Calculated maximum atomic spin moment and Fermi velocity of crystals of three elements

We look at 10 crystals of three elements in this table. The columns hold the maximum atomic spin moment and Fermi velocity. Every value was calculated with VASP 6.6.1 using AM05. The structures used here were not relaxed with the same method. They had been relaxed with PBEsol first.

\begin{tabular}{lrr}
\hline
crystal & max. spin moment of an atom (μB) & mean Fermi velocity (×10⁵ m/s) \\
\hline
Mn2TeSe (P-6m2) & 3.773 & 3.275 \\
VMnAs2 (P-3m1) & 2.404 & 2.626 \\
MnFe2Co (P4/mmm) & 2.273 & 2.035 \\
CoNiPd2 (P3m1) & 1.903 & 2.812 \\
CoNiRu2 (P3m1) & 1.430 & 3.054 \\
VMnP2 (P-3m1) & 1.368 & 2.456 \\
CoNi2Si (Heusler) & 1.050 & 2.136 \\
VNiSi (half-Heusler) & 0.727 & 1.415 \\
Ni2AgAu (P2/m) & 0.383 & 2.695 \\
NaTiSe2 (R-3m) & 0.323 & 2.877 \\
\hline
\end{tabular}

Look at the maximum atomic spin moment and Fermi velocity columns side by side. No clear trend appears in this set.